# Point defects in crystals that contain molybdenum: distance to the site's neighbours and change in volume per atom

The table lists the distance to the site's neighbours and change in volume per atom of 12 point defects in crystals that contain molybdenum, calculated with PET-OMat-S in UPET.

| crystal | crystal structure | defect | mean distance to neighbours (Å) | change in volume (%) |
|---|---|---|---|---|
| PtMo3 | Pm-3n | W-doped, cell of 32 atoms | 2.910 | 0.09 |
| Al5CuWMo | P4/mmm | Ti-doped, cell of 32 atoms | 2.716 | 0.50 |
| WMo7N8 | P-6m2 | 12.5% B | 2.234 | 1.41 |
| HfMoN2 | P-6 | 11.1% Zr | 2.132 | 0.12 |
| MoPbO4 | I4_1/a | W-doped, cell of 24 atoms | 1.827 | 0.42 |
| Ti2WMoSi4 | Pmm2 | V-doped, cell of 32 atoms | 2.743 | −0.54 |
| Nb2W2Mo | Cm | 25% Zr | 2.860 | 1.76 |
| Mo5Si3 | P6_3/mcm | Cr-doped, cell of 32 atoms | 2.915 | −0.38 |
| VMoN2 | P-6m2 | Sb-doped, cell of 36 atoms | 2.300 | 3.60 |
| CoRu6Mo3 | P3m1 | 16.7% Cr | 2.697 | −1.40 |
| WMoO6 | P4mm | F-doped, cell of 32 atoms | 2.059 | 1.08 |
| WMo4 | C2/m | 6.25% Ta | 2.766 | 0.67 |

Highest value of change in volume per atom: Sb-doped VMoN2, 3.60 %. Lowest value: CoRu6Mo3 with 16.7% Cr, −1.40 %. Sorting by the change in volume per atom does not give any clear pattern in the distance to the site's neighbours. Mean change in volume per atom: 1.71 % for the 3 crystals that contain nitrogen, 0.24 % for the rest.